The table lists the distance to the site's neighbours, substitution energy and density of states near the Fermi level of 18 boron-doped crystals. All values were calculated with r2SCAN in VASP 6.6.1.

| crystal | crystal structure | defect | mean distance to neighbours (Å) | substitution energy (eV) | DOS within 0.4 eV of the Fermi level (states/eV per atom) |
|---|---|---|---|---|---|
| Cr23C6 | Fm-3m | B-doped, cell of 29 atoms | 2.13 | −0.2 | 0.8 |
| CaN2 | I4/mmm | B-doped, cell of 24 atoms | 1.29 | −0.1 | 0.4 |
| TaNbC2 | R-3m | B-doped, cell of 28 atoms | 2.25 | 0.1 | 0.3 |
| Si5Sn | P3m1 | B-doped, cell of 36 atoms | 2.24 | 0.1 | 0.1 |
| Nb2InC | P6_3/mmc | B-doped, cell of 32 atoms | 2.22 | 0.2 | 0.4 |
| TiTa3Al2C2 | P3m1 | B-doped, cell of 32 atoms | 2.20 | 0.3 | 0.3 |
| TiNb3Al2C2 | P3m1 | B-doped, cell of 32 atoms | 2.20 | 0.5 | 0.3 |
| TiMoCN | P3m1 | B-doped, cell of 32 atoms | 2.22 | 0.8 | 0.5 |
| LaC2 | I4/mmm | B-doped, cell of 24 atoms | 1.40 | 0.9 | 0.3 |
| Ge | diamond | B-doped, cell of 32 atoms | 2.14 | 0.9 | 0.1 |
| Nb4CoP | P4/mcc | B-doped, cell of 24 atoms | 2.53 | 1.1 | 0.8 |
| TiC | rock salt | B-doped, cell of 32 atoms | 2.21 | 1.4 | 0.2 |
| Al4Ag3 | I4/mmm | B-doped, cell of 35 atoms | 2.96 | 1.9 | 0.3 |
| TaNbN | P31m | B-doped, cell of 27 atoms | 2.20 | 2.0 | 0.3 |
| MgSnSb2 | R3m | B-doped, cell of 28 atoms | 2.37 | 2.2 | 0.2 |
| ZrHfAl4C5 | R3m | B-doped, cell of 33 atoms | 2.07 | 2.6 | 0.2 |
| TiN | rock salt | B-doped, cell of 32 atoms | 2.13 | 2.6 | 0.4 |
| HfTi2N3 | I4/mmm | B-doped, cell of 30 atoms | 2.21 | 3.2 | 0.4 |

The substitution energy is highest for B-doped HfTi2N3 and lowest for B-doped Cr23C6. The values are 3.2 eV and −0.2 eV. The table shows no clear relation between the density of states near the Fermi level and the substitution energy.

The defects are neutral. Their energies are for atoms exchanged with the pure elements.